This table records the mean nearest-neighbour distance and surface energy obtained for 13 films with (010) faces. All values were calculated with MACE-MPA-0 in MACE 0.3.16.

```json
[
  {"crystal": "MoAsP(010)", "crystal structure": "Cmc2_1", "film": "17.2 Å", "mean nearest-neighbour distance (Å)": 2.35, "surface energy (J/m²)": 0.795},
  {"crystal": "SrCaSi(010)", "crystal structure": "Pnma", "film": "7.3 Å", "mean nearest-neighbour distance (Å)": 2.97, "surface energy (J/m²)": 0.668},
  {"crystal": "Al2GaAs3(010)", "crystal structure": "Imm2", "film": "18.3 Å", "mean nearest-neighbour distance (Å)": 2.46, "surface energy (J/m²)": 0.663},
  {"crystal": "HfO2(010)", "crystal structure": "P2_1/c", "film": "5.2 Å", "mean nearest-neighbour distance (Å)": 1.98, "surface energy (J/m²)": 2.361},
  {"crystal": "WSiGe(010)", "crystal structure": "Pmmn", "film": "4.0 Å", "mean nearest-neighbour distance (Å)": 2.56, "surface energy (J/m²)": 1.702},
  {"crystal": "Ta4V(010)", "crystal structure": "Fmmm", "film": "4.6 Å", "mean nearest-neighbour distance (Å)": 2.71, "surface energy (J/m²)": 2.165},
  {"crystal": "Ti2SiGe(010)", "crystal structure": "Cmmm", "film": "4.3 Å", "mean nearest-neighbour distance (Å)": 2.60, "surface energy (J/m²)": 1.062},
  {"crystal": "Ta2O5(010)", "crystal structure": "Pmmn", "film": "19.7 Å", "mean nearest-neighbour distance (Å)": 1.94, "surface energy (J/m²)": 0.692},
  {"crystal": "La2MgTiO6(010)", "crystal structure": "P2_1/c", "film": "8.4 Å", "mean nearest-neighbour distance (Å)": 2.04, "surface energy (J/m²)": 1.007},
  {"crystal": "Zr4CN3(010)", "crystal structure": "C2/m", "film": "4.8 Å", "mean nearest-neighbour distance (Å)": 2.14, "surface energy (J/m²)": 2.498},
  {"crystal": "ZrHfO4(010)", "crystal structure": "Cmmm", "film": "10.4 Å", "mean nearest-neighbour distance (Å)": 2.05, "surface energy (J/m²)": 0.918},
  {"crystal": "TaNbCN(010)", "crystal structure": "Cm", "film": "6.0 Å", "mean nearest-neighbour distance (Å)": 2.11, "surface energy (J/m²)": 2.236},
  {"crystal": "CoCuSi2(010)", "crystal structure": "Pmc2_1", "film": "11.3 Å", "mean nearest-neighbour distance (Å)": 2.30, "surface energy (J/m²)": 1.432}
]
```

The surface energy showed no clear dependence on mean nearest-neighbour distance across the table. Of all entries, the surface energy of Zr4CN3(010) was highest (2.498 J/m²), and that of Al2GaAs3(010) was lowest (0.663 J/m²).